This file covers 13 crystals of space group P3m1 that contain phosphorus. Their effective electron mass, lattice parameter a, density and effective hole mass are results of calculations with PBE+D3 in CP2K 2026.2, not measured values.

```
crystal    electron mass (mₑ)  a (Å)  density (g/cm³)  hole mass (mₑ)
Al6AsP5                  0.33   3.90              2.6             0.4
Al3AsP2                  0.33   3.93              2.8             0.3
Al2AsP                   0.42   3.94              3.0             0.4
AlGaBP3                  0.43   3.65              3.2             0.3
Al3As2P                  0.32   3.98              3.3             0.3
AlGa2P3                  0.40   3.88              3.5             0.2
AlGaInP3                 0.13   3.97              3.8             0.3
Ga2BP3                   0.26   3.66              3.8             0.2
Ga6AsP5                  0.10   3.91              4.3             0.2
AlIn2AsP2                0.06   4.13              4.3             0.1
Ga3AsP2                  0.07   3.93              4.4             0.1
Ga3As2P                  0.04   3.99              4.8             0.1
B3SbAsP                  0.32   3.45              5.0             0.3
```

Crystals with a higher density tend to have a smaller effective electron mass, although the relation is not strict. B3SbAsP and Ga6AsP5 run against the tendency: with a density of 5.0 g/cm³ against 4.3 g/cm³, B3SbAsP has the higher density, whereas its effective electron mass, 0.32 mₑ against 0.10 mₑ, is larger. The density ranges from 2.6 g/cm³ for Al6AsP5 to 5.0 g/cm³ for B3SbAsP.